Listed here are maximum atomic spin moment and degree of spin polarisation near the Fermi level for 9 crystals that contain manganese. The values were obtained from calculations with PBE in VASP 6.6.1.

```
crystal,structure,max. spin moment of an atom (μB),degree of spin polarisation (%)
MnCo7,P4/mmm,3.0,70
MnAlFeSb,P2_1,2.4,55
Mn3FeSi4,R3,0.9,53
Mn3Ga,P6_3/mmc,1.3,48
Mn2Ni3Rh3,P-4m2,3.1,37
Mn6GePb,P4/mmm,2.4,29
MnCoSn4,I422,2.7,28
TaNbMnMo3,R3m,1.7,23
Ba2MnNiO6,P4/mmm,2.4,0
```

No consistent tendency links the maximum atomic spin moment to the degree of spin polarisation near the Fermi level among the listed crystals. The largest maximum atomic spin moment in the table is found for Mn2Ni3Rh3 (3.1 μB), the smallest for Mn3FeSi4 (0.9 μB).